Crystals of space group I4/mmm that contain cobalt: density, lattice parameter a and density of states near the Fermi level

The table covers 8 crystals of space group I4/mmm that contain cobalt. Its columns give the density, lattice parameter a and density of states near the Fermi level, computed with LDA in SIESTA. The mean atomic mass is not a calculated result. It follows directly from the formula.

```
crystal,density (g/cm³),a (Å),DOS within 0.2 eV of the Fermi level (states/eV per atom),mean atomic mass (u)
CoNi2Sn6,8.5,4.335,0.401,98.7
TaCo2W2,16.3,3.092,1.071,133.3
Fe4Co,8.9,2.764,0.936,56.5
CaCo2Ge2,6.6,3.880,0.448,60.6
TlCo2S2,7.8,3.622,0.799,77.3
YCo2Ge2,7.8,3.883,0.669,70.4
SrCo2Ge2,7.1,3.946,0.469,70.1
HfCo2Si2,9.2,3.666,0.497,70.5
```

Crystals with a larger lattice parameter a tend to have a lower density of states near the Fermi level. The rule is not strict. Compare TaCo2W2 and Fe4Co. TaCo2W2 has the larger lattice parameter a, 3.092 Å against 2.764 Å. But its density of states near the Fermi level, 1.071 states/eV per atom, is higher than the 0.936 states/eV per atom of Fe4Co. The lattice parameter a ranges from 2.764 Å for Fe4Co to 4.335 Å for CoNi2Sn6.